### Results for crystals of space group P4/mmm: shear modulus and degree of spin polarisation near the Fermi level

The table below covers 6 crystals of space group P4/mmm. Its columns give the shear modulus and degree of spin polarisation near the Fermi level. None of these values was measured. They come from PBEsol calculations in VASP.

```
crystal	shear modulus (GPa)	degree of spin polarisation (%)
FePbO2	56	65
AlFe3Co2	75	56
LiFePt2	62	54
MgCu3O4	58	15
Co2IrMo	168	10
HfVCN	189	6
```

The shear modulus spans a range from 56 GPa for FePbO2 to 189 GPa for HfVCN. Crystals with a higher degree of spin polarisation near the Fermi level tend to have a lower shear modulus. The tendency does not always hold. For AlFe3Co2 the degree of spin polarisation near the Fermi level is 56 %, for MgCu3O4 it is 15 %. The shear modulus of AlFe3Co2 is 75 GPa, which is higher than the 58 GPa of MgCu3O4. The mean shear modulus is 64 GPa for the 3 crystals that contain iron. It is 138 GPa for all the others.